Computed mean nearest-neighbour distance, density of states near the Fermi level and surface energy for a set of films that contain vanadium

The following table gathers calculated values of the mean nearest-neighbour distance, density of states near the Fermi level and surface energy for 10 films that contain vanadium. All of them come from PBE calculations carried out in VASP.

```
crystal	crystal structure	film	mean nearest-neighbour distance (Å)	DOS within 0.2 eV of the Fermi level (states/eV per atom)	surface energy (J/m²)
VPt4Mo(100)	C2/m	4.2 Å	2.73	1.99	2.3
VFe(110)	CsCl type	6.1 Å	2.42	1.02	2.5
V2Cl(001)	C222	17.2 Å	2.39	1.45	3.9
Sr2VO4(001)	I4/mmm	6.4 Å	2.15	0.41	0.6
TaVC(11-20)	P3m1	7.6 Å	2.03	0.79	3.3
NbVN2(11-20)	P-6m2	5.7 Å	2.00	0.75	2.7
VN(11-20)	WC type	6.9 Å	1.99	0.69	3.2
Ta2VCN2(010)	Amm2	9.0 Å	1.97	0.79	3.2
VWCN(11-20)	R3m	7.6 Å	1.95	0.62	2.2
HfVO4(010)	Cmmm	13.3 Å	1.94	0.44	0.5
```

The mean nearest-neighbour distance spans a range from 1.94 Å for HfVO4(010) to 2.73 Å for VPt4Mo(100). Crystals with a larger mean nearest-neighbour distance mostly show a higher density of states near the Fermi level too, even if a few do not follow this pattern. The tendency breaks down for Sr2VO4(001) and Ta2VCN2(010): Sr2VO4(001) has the larger mean nearest-neighbour distance of the two (2.15 Å against 1.97 Å), yet its density of states near the Fermi level (0.41 states/eV per atom) is lower than that of Ta2VCN2(010) (0.79 states/eV per atom).